The following table summarizes the volume per atom, lattice parameter c and band gap of 6 crystals of space group I4/mcm that contain bromine, as calculated with GPAW at the PBEsol level.

| crystal | volume per atom (Å³) | c (Å) | band gap (eV) |
|---|---|---|---|
| Cs3CdBr5 | 39.4 | 15.73 | 3.1 |
| TlPbBr3 | 36.5 | 11.68 | 1.7 |
| Cs3ZnBr5 | 37.9 | 15.00 | 3.7 |
| Cs3MnBr5 | 38.4 | 15.23 | 2.6 |
| Cs3CoBr5 | 37.5 | 14.88 | 0.8 |
| Cs3MgBr5 | 38.8 | 15.48 | 3.8 |

The smallest volume per atom is obtained for TlPbBr3, with 36.5 Å³, and the largest for Cs3CdBr5, with 39.4 Å³. The sequence obtained by sorting on the volume per atom is identical to that obtained by sorting on the lattice parameter c. As is common for PBEsol, the calculated band gaps tend to be smaller than the measured ones.